The density of states near the Fermi level and Fermi velocity of crystals of two elements

Calculations with SIESTA at the AM05 level furnish the density of states near the Fermi level and Fermi velocity of the 15 crystals of two elements collected in the following table. All structures had been relaxed beforehand at the PBE level. It should be borne in mind that the mean atomic mass follows from the formula rather than from the calculations.

```
crystal             DOS within 0.2 eV of the Fermi level (states/eV per atom)  mean atomic mass (u)  mean Fermi velocity (×10⁵ m/s)
HfN (rock salt)                                                           0.3                  96.2                           11.12
CoRh (R-3m)                                                               1.5                  80.9                            3.40
WMo (P2_1/m)                                                              0.5                 139.9                            7.21
NbMo2 (I4/mmm)                                                            0.5                  94.9                            7.66
TiN (rock salt)                                                           0.4                  30.9                            7.23
InSn (C2/m)                                                               0.5                 116.8                           10.22
TaW2 (I4/mmm)                                                             0.4                 182.9                            7.55
Ni3Pd (Cu3Au type)                                                        1.8                  70.6                            2.50
ScPd3 (Cu3Au type)                                                        0.6                  91.1                            3.91
W3Mo (P2/m)                                                               0.5                 161.9                            7.26
FePd (R-3m)                                                               1.0                  81.1                            3.61
VPd3 (Cu3Au type)                                                         1.2                  92.6                            2.20
HfRh3 (Cu3Au type)                                                        0.9                 121.8                            4.14
MnAu2 (I4/mmm)                                                            0.3                 149.6                            7.85
TiMo2 (I4/mmm)                                                            0.8                  79.9                            4.69
```

There is a general tendency for the density of states near the Fermi level to be lower in those crystals whose Fermi velocity is higher. The tendency does not hold for NbMo2 and TiN. Although the Fermi velocity of NbMo2 is higher (7.66 ×10⁵ m/s as against 7.23 ×10⁵ m/s), its density of states near the Fermi level of 0.5 states/eV per atom is higher than the 0.4 states/eV per atom of TiN. Likewise, InSn has a higher Fermi velocity than TaW2 (10.22 ×10⁵ m/s and 7.55 ×10⁵ m/s respectively), but the density of states near the Fermi level of InSn, at 0.5 states/eV per atom, is higher than that of TaW2, at 0.4 states/eV per atom.